## Calculated electron affinity, ionisation energy and band gap for films with (10-10) faces

For 7 films with (10-10) faces, I give the electron affinity, ionisation energy and band gap below. These are calculated values, obtained with PW91 as implemented in SIESTA 5.4.2. Structures had been relaxed with PBE prior to these runs.

| crystal | crystal structure | film | electron affinity (eV) | ionisation energy (eV) | band gap (eV) |
|---|---|---|---|---|---|
| Sc2GaN3(10-10) | P-3m1 | 5.5 Å | 3.177 | 5.2 | 2.04 |
| AlGa5N6(10-10) | P31m | 14.4 Å | 3.853 | 5.9 | 2.00 |
| Li3Al2GaO6(10-10) | P31m | 13.9 Å | 4.176 | 5.9 | 1.72 |
| CdTe(10-10) | wurtzite | 8.1 Å | 3.818 | 5.3 | 1.50 |
| Si(10-10) | R-3 | 6.1 Å, H-capped | 3.617 | 5.1 | 1.49 |
| TiTl2As2S6(10-10) | P-3 | 17.2 Å | 4.298 | 5.4 | 1.07 |
| Hf3As2S3(10-10) | P-62m | 6.2 Å | 3.247 | 3.4 | 0.15 |

- On the whole, the ionisation energy follows the electron affinity: a larger electron affinity mostly comes with a higher ionisation energy.
- Compare TiTl2As2S6(10-10) with AlGa5N6(10-10): TiTl2As2S6(10-10) has the larger electron affinity (4.298 eV versus 3.853 eV), but an ionisation energy (5.4 eV) that is lower than that of AlGa5N6(10-10) (5.9 eV).
- Averaged over the 3 crystals that contain gallium, the ionisation energy is 5.7 eV, against 4.8 eV for the rest.